Table of minimum direct gaps for crystals of space group P3m1

This table holds calculated values of the minimum direct gaps for 7 crystals of space group P3m1. The calculations were done in FLEUR at the LDA (VWN) level. Before these calculations, the structures were relaxed with a different method, LDA. The mean atomic mass is simply worked out from the formula, so it is not a result of the calculations.

| crystal | minimum direct gap (eV) | mean atomic mass (u) |
|---|---|---|
| LaScO3 | 3.8 | 46.37 |
| Mg3ZnSe4 | 1.8 | 56.77 |
| In3AsP2 | 0.2 | 80.22 |
| LuScO3 | 3.9 | 53.58 |
| Al3AsP2 | 2.4 | 36.30 |
| ZnCd3S4 | 1.1 | 66.36 |
| GaAl3N4 | 3.5 | 25.84 |

Crystals with a higher mean atomic mass mostly have a smaller minimum direct gap, although this is a tendency rather than a strict rule. Not every pair follows this. Although LuScO3 has a higher mean atomic mass than Al3AsP2 (53.58 u against 36.30 u), its minimum direct gap is larger (3.9 eV against 2.4 eV). The largest minimum direct gap in the table belongs to LuScO3 (3.9 eV). The smallest minimum direct gap belongs to In3AsP2 (0.2 eV).